This table holds calculated electron affinity, ionisation energy and band gap for 14 films with (001) faces. The method is PBE, the program VASP.

| crystal | crystal structure | film | electron affinity (eV) | ionisation energy (eV) | band gap (eV) |
|---|---|---|---|---|---|
| CdSnO3(001) | C2/m | 14.4 Å | 6.223 | 7.128 | 0.90 |
| Si(001) | Cmcm | 12.8 Å, H-capped | 3.868 | 4.441 | 0.57 |
| SiGe(001) | Pmma | 11.2 Å, H-capped | 3.657 | 4.819 | 1.16 |
| BaS(001) | rock salt | 16.1 Å | 2.108 | 4.240 | 2.13 |
| Ge(001) | P4_32_12 | 3.6 Å, H-capped | 3.080 | 5.757 | 2.68 |
| GeO2(001) | P4_2/mnm | 8.7 Å | 6.586 | 7.050 | 0.46 |
| HfSnO4(001) | P2_1/c | 8.1 Å | 4.333 | 6.537 | 2.20 |
| Mg2ZnO3(001) | Immm | 18.1 Å | 2.935 | 4.384 | 1.45 |
| SnS2(001) | Fd-3m | 13.2 Å | 5.159 | 5.992 | 0.83 |
| Si5S2O8(001) | – | 9 Å, S at the surface | 4.154 | 7.064 | 2.91 |
| KI(001) | rock salt | 10.8 Å | 1.793 | 5.704 | 3.91 |
| ScAlO3(001) | C2/m | 19.2 Å | 2.250 | 6.051 | 3.80 |
| SrI2(001) | Pnma | 17.0 Å | 3.031 | 5.917 | 2.89 |
| RbBiO2(001) | C2/c | 7.6 Å | 2.287 | 4.359 | 2.07 |

The highest ionisation energy in the table belongs to CdSnO3(001), 7.128 eV, the lowest to BaS(001), 4.240 eV. The electron affinity mostly rises with the ionisation energy: a higher ionisation energy tends to mean a larger electron affinity. Exceptions exist. For ScAlO3(001), the ionisation energy is 6.051 eV and the electron affinity 2.250 eV, for Si(001) they are 4.441 eV and 3.868 eV, so the ionisation energy of ScAlO3(001) is higher while its electron affinity is smaller. Averaged over the 3 crystals that contain tin, the ionisation energy is 6.552 eV, against 5.435 eV for the others. The ionisation energy hardly differs between CdSnO3(001) (7.128 eV) and Si5S2O8(001) (7.064 eV), while the electron affinity does (6.223 eV against 4.154 eV).